All values in the table below are results of calculations with r2SCAN+D3(BJ) in the unnamed code. They give the gap between filled and empty levels, distance to the site's neighbours and maximum atomic spin moment of 8 point defects in crystals that contain yttrium.

| crystal | crystal structure | defect | gap between filled and empty levels (eV) | mean distance to neighbours (Å) | max. spin moment of an atom (μB) |
|---|---|---|---|---|---|
| LuYO2F2 | R3m | Se-doped, cell of 24 atoms | 0.000 | 3.05 | 0.52 |
| YSiTe3 | P-31m | Sb-doped, cell of 30 atoms | 0.291 | 2.53 | 0.27 |
| Y2O3 | P-3m1 | Cd-doped, cell of 45 atoms | 0.000 | 2.52 | 0.14 |
| YScInN3 | I4mm | C-doped, cell of 30 atoms | 0.240 | 2.37 | 0.52 |
| YAlO3 | R32 | Zn-doped, cell of 40 atoms | 0.000 | 2.19 | 0.10 |
| YGaO3 | P6_3cm | Zn-doped, cell of 30 atoms | 0.423 | 2.03 | 0.17 |
| YTaO4 | C2/c | Mo-doped, cell of 24 atoms | 0.692 | 1.87 | 0.55 |
| LaYNb2O8 | C2 | Mo-doped, cell of 24 atoms | 0.617 | 1.86 | 0.45 |

With almost equal distance to the site's neighbours, at 2.53 Å for Sb-doped YSiTe3 and 2.52 Å for Cd-doped Y2O3, the two crystals differ distinctly in gap between filled and empty levels, at 0.291 eV and 0.000 eV respectively. A larger distance to the site's neighbours goes, as a rule, with a smaller gap between filled and empty levels. The tendency does not hold for Sb-doped YSiTe3 and Zn-doped YAlO3. With a distance to the site's neighbours of 2.53 Å, Sb-doped YSiTe3 exceeds Zn-doped YAlO3 (2.19 Å), but the gap between filled and empty levels of Sb-doped YSiTe3, 0.291 eV, is larger than that of Zn-doped YAlO3, 0.000 eV.